Films with (010) faces: ionisation energy, band gap, mean nearest-neighbour distance and electron affinity

The following table contains the ionisation energy, band gap, mean nearest-neighbour distance and electron affinity of 12 films with (010) faces. None of the values are measured. They were obtained from calculations with PBE in Quantum ESPRESSO.

```
crystal         crystal structure    film  ionisation energy (eV)  band gap (eV)  mean nearest-neighbour distance (Å)  electron affinity (eV)
Cs4RbF5(010)                 C2/m   8.5 Å                    5.15           4.30                               2.8010                    0.86
BaCa2F6(010)                 Immm  11.7 Å                    7.08           5.19                               2.4235                    1.89
La2ScInO6(010)             P2_1/c   5.7 Å                    4.92           2.65                               2.1188                    2.27
LaTaO4(010)                Cmc2_1  22.5 Å                    6.11           3.36                               2.0367                    2.76
ZnCdHgTe3(010)                 Cm   4.6 Å                    5.28           1.71                               2.6772                    3.57
TaAlO4(010)                  Pbcn  17.1 Å                    6.97           3.29                               1.8645                    3.68
ZnCd2Se2S(010)                 Cm   8.4 Å                    5.82           1.57                               2.4381                    4.25
ZnHg2Se2S(010)                 Cm   6.3 Å                    5.58           1.05                               2.4526                    4.53
AgBiS(010)                   Pnma   4.4 Å                    5.04           0.48                               2.4600                    4.57
AlIn2As2P(010)                 Cm   6.3 Å                    5.20           0.63                               2.4818                    4.58
TaGaO4(010)                Pmc2_1  15.0 Å                    7.58           2.91                               1.9540                    4.67
TaVO5(010)                 P2_1/m   7.5 Å                    6.66           1.68                               1.7738                    4.98
```

In general, the electron affinity is smaller where the band gap is larger, with some exceptions. The comparison of TaGaO4(010) with ZnCd2Se2S(010) runs against this pattern. Although TaGaO4(010) has a larger band gap (2.91 eV versus 1.57 eV), its electron affinity of 4.67 eV is larger than that of ZnCd2Se2S(010) (4.25 eV).

Another case that runs against the tendency involves TaVO5(010) and AgBiS(010). The band gap is larger for TaVO5(010), at 1.68 eV, than for AgBiS(010), at 0.48 eV, whereas the electron affinity is larger for TaVO5(010) (4.98 eV) than for AgBiS(010) (4.57 eV). The largest band gap in the table belongs to BaCa2F6(010) (5.19 eV), while AgBiS(010) has the smallest (0.48 eV).